The table below lists maximum zone-centre phonon frequency without LO shift, transverse speed of sound and longitudinal speed of sound for 6 crystals that contain molybdenum, calculated with PET-MAD-S 1.6 in UPET.

| crystal | structure | max. phonon at Γ, no LO shift (cm⁻¹) | transverse speed of sound (km/s) | longitudinal speed of sound (km/s) |
|---|---|---|---|---|
| VMoN2 | Imm2 | 598.9 | 4.84 | 8.184 |
| Nb2MoN3 | Cmcm | 637.6 | 4.35 | 7.442 |
| TaMo2N3 | R32 | 478.8 | 3.26 | 5.952 |
| PtRhMo6 | P4/mmm | 214.0 | 2.22 | 5.078 |
| Nb4W3Mo | Pm | 204.7 | 2.25 | 4.458 |
| W2MoSe9 | Cmmm | 267.6 | 2.14 | 4.312 |

Crystals with a higher longitudinal speed of sound mostly have a higher transverse speed of sound as well. PtRhMo6 and Nb4W3Mo do not fit this pattern. Longitudinal speed of sound is higher for PtRhMo6 (5.078 km/s against 4.458 km/s), while its transverse speed of sound is lower (2.22 km/s against 2.25 km/s). The 3 entries that contain nitrogen have an average longitudinal speed of sound of 7.193 km/s, compared with 4.616 km/s for all other entries. Longitudinal speed of sound is highest for VMoN2 (8.184 km/s) and lowest for W2MoSe9 (4.312 km/s).